### Maximum gap near the Fermi level and maximum atomic spin moment calculated for point defects in crystals that contain nitrogen

Using SIESTA with RPBE, we computed the maximum gap near the Fermi level and maximum atomic spin moment of 9 point defects in crystals that contain nitrogen. The results are listed in the table. All crystals had first been relaxed with PBEsol, and these structures were then used for the calculations.

| crystal | crystal structure | defect | max. gap near the Fermi level (eV) | max. spin moment of an atom (μB) |
|---|---|---|---|---|
| Si4GeSnN8 | P1 | Ga-doped, cell of 28 atoms | 2.593 | 0.171 |
| Si3Ge3N8 | Pm | Ge vacancy (site 2 of 3), cell of 27 atoms | 2.402 | 0.892 |
| ScAl5N6 | Cm | Si-doped, cell of 36 atoms | 1.888 | 0.371 |
| Na2LiN3O6 | Imm2 | N vacancy (2-fold site), cell of 23 atoms | 0.804 | 0.509 |
| GaInN2 | Pmc2_1 | In vacancy, cell of 31 atoms | 0.302 | 0.580 |
| Al5GaN6 | P31m | 20% Cd | 2.463 | 0.231 |
| ZnN2O6 | Pa-3 | Au-doped, cell of 36 atoms | 1.554 | 0.497 |
| Si2GeN4 | Pm | Ge vacancy (site 2 of 2), cell of 27 atoms | 3.027 | 0.999 |
| Si3N4 | I-43d | Si-on-N antisite, cell of 28 atoms | 1.791 | 0.405 |

I looked for a link between maximum gap near the Fermi level and maximum atomic spin moment but found none that was clear in these data. Of all the crystals in the table, the Ge vacancy in Si2GeN4 had the largest maximum gap near the Fermi level (3.027 eV), and the In vacancy in GaInN2 had the smallest maximum gap near the Fermi level (0.302 eV).